# Table of electron affinity, ionisation energy and surface energy for films that contain gallium

My calculations with PBEsol in Quantum ESPRESSO gave the electron affinity, ionisation energy and surface energy of the 13 films that contain gallium shown in the table.

| crystal | crystal structure | film | electron affinity (eV) | ionisation energy (eV) | surface energy (J/m²) |
|---|---|---|---|---|---|
| AlGa4N5(100) | I-4 | 7.1 Å | 5.689 | 5.77 | 3.5 |
| GaN(110) | rock salt | 13.4 Å | 4.730 | 4.75 | 1.9 |
| Ga2InTl3C3(10-10) | P-62m | 5.3 Å | 3.601 | 3.66 | 1.1 |
| Ga3In2As5(100) | C2 | 9.2 Å | 3.996 | 4.68 | 0.8 |
| Al2Ga2SbAs3(11-20) | R3m | 6.1 Å | 4.972 | 5.06 | 0.7 |
| Ga2In3As2P3(11-20) | R3m | 6.1 Å | 4.734 | 5.18 | 0.7 |
| Ga3In2As4P(11-20) | R3m | 6.1 Å | 4.735 | 5.06 | 0.7 |
| Al3GaSb4(11-20) | R3m | 10.9 Å | 4.353 | 4.78 | 0.6 |
| Ga2In3AsP4(010) | Imm2 | 4.1 Å | 3.799 | 5.03 | 0.6 |
| AlGaInSb3(100) | Imm2 | 8.9 Å | 4.017 | 4.62 | 0.5 |
| GaInSbN(11-20) | R3m | 7.8 Å | 4.370 | 4.47 | 0.3 |
| GaInAsN(11-20) | R3m | 5.4 Å | 4.577 | 4.71 | 0.3 |
| Ga2AsN(11-20) | R3m | 7.1 Å | 4.409 | 4.92 | 0.3 |

There is a rough trend in the table. The crystals with a higher ionisation energy usually also have a larger electron affinity. For Ga2In3AsP4(010) and GaInSbN(11-20), the relation is reversed. The ionisation energy of Ga2In3AsP4(010) is higher (5.03 eV against 4.47 eV), but its electron affinity is smaller (3.799 eV against 4.370 eV). The ionisation energy is almost equal for Al2Ga2SbAs3(11-20) (5.06 eV) and Ga2In3AsP4(010) (5.03 eV). Their electron affinity, however, differs clearly: 4.972 eV for Al2Ga2SbAs3(11-20) and 3.799 eV for Ga2In3AsP4(010).